### Maximum zone-centre phonon frequency without LO shift, density and lattice parameter a for a set of crystals with the cubic perovskite structure that contain oxygen

We calculated the maximum zone-centre phonon frequency without LO shift, density and lattice parameter a of 7 crystals with the cubic perovskite structure that contain oxygen with PBEsol, using VASP, and collected the results in the table below. The mean atomic mass needs no calculation of this kind, since the formula fixes it.

\begin{tabular}{lrrrr}
\hline
crystal & max. phonon at Γ, no LO shift (cm⁻¹) & density (g/cm³) & mean atomic mass (u) & a (Å) \\
\hline
CsTaO3 & 421.94 & 8.735 & 72.4 & 4.0973 \\
BaZrO3 & 500.23 & 6.277 & 55.3 & 4.1824 \\
PbGeO3 & 558.47 & 9.604 & 65.6 & 3.8413 \\
BaMoO3 & 560.94 & 7.180 & 56.3 & 4.0218 \\
TaAgO3 & 562.38 & 9.041 & 67.4 & 3.9549 \\
SrZrO3 & 570.15 & 5.333 & 45.4 & 4.1336 \\
CaZrO3 & 611.71 & 4.318 & 35.9 & 4.1006 \\
\hline
\end{tabular}

On the whole, the density goes down as the lattice parameter a goes up: where the lattice parameter a is larger, the density is mostly lower. For BaZrO3 against CaZrO3 it works the other way: the larger lattice parameter a belongs to BaZrO3 (4.1824 Å against 4.1006 Å), but the density of BaZrO3 is higher (6.277 g/cm³ against 4.318 g/cm³).